## Table of maximum shift of a host atom and outward shift of the neighbours for nitrogen vacancies

MACE 0.3.16 was used with MACE-MPA-0 to calculate the maximum shift of a host atom and outward shift of the neighbours of the 15 nitrogen vacancies tabulated below.

| crystal | crystal structure | defect | max. shift of a host atom (Å) | mean outward shift of neighbours (Å) |
|---|---|---|---|---|
| Si3N4 | P31c | N vacancy (site 2 of 4), cell of 27 atoms | 0.08 | -0.1 |
| Ga3InN4 | P6_3mc | N vacancy (site 2 of 2), cell of 31 atoms | 0.32 | -0.1 |
| Sc4AlInN6 | C2/m | N vacancy (next to 2 Al, 1 In and 3 Sc), cell of 23 atoms | 0.23 | 0.1 |
| Sc3AlN | Pm-3m | N vacancy, cell of 39 atoms | 0.05 | 0.0 |
| TiN | rock salt | N vacancy, cell of 31 atoms | 0.08 | 0.1 |
| Si3Ge3N8 | Imm2 | N vacancy (site 3 of 4), cell of 27 atoms | 0.65 | 0.0 |
| YSc3Al2N6 | P3m1 | N vacancy (site 5 of 6), cell of 47 atoms | 0.10 | 0.1 |
| AlBN2 | P-4m2 | N vacancy, cell of 31 atoms | 0.31 | 0.1 |
| AlGaB4N6 | P3m1 | N vacancy (site 3 of 6), cell of 47 atoms | 0.62 | 0.1 |
| Al5In3N8 | P3m1 | N vacancy (site 1 of 8), cell of 47 atoms | 0.40 | 0.0 |
| Si2GeN4 | Imma | N vacancy (next to 1 Ge and 3 Si), cell of 27 atoms | 0.69 | -0.1 |
| Hf2TiC2N | I4mm | N vacancy, cell of 29 atoms | 0.07 | 0.1 |
| Sn3N4 | P6_3/m | N vacancy (site 2 of 2), cell of 27 atoms | 0.21 | -0.2 |
| Sc5InN6 | Cmmm | N vacancy (site 1 of 4), cell of 23 atoms | 0.14 | 0.0 |
| ZrHf2Sn3N8 | P1 | N vacancy (site 5 of 8), cell of 27 atoms | 0.23 | -0.2 |

Of the crystals listed, the N vacancy in Sc3AlN has the smallest maximum shift of a host atom (0.05 Å) and the N vacancy in Si2GeN4 the largest (0.69 Å). The outward shift of the neighbours of a crystal here gives little indication of its maximum shift of a host atom. Splitting the table, the 3 crystals that contain silicon average 0.47 Å in maximum shift of a host atom, and the remainder 0.23 Å.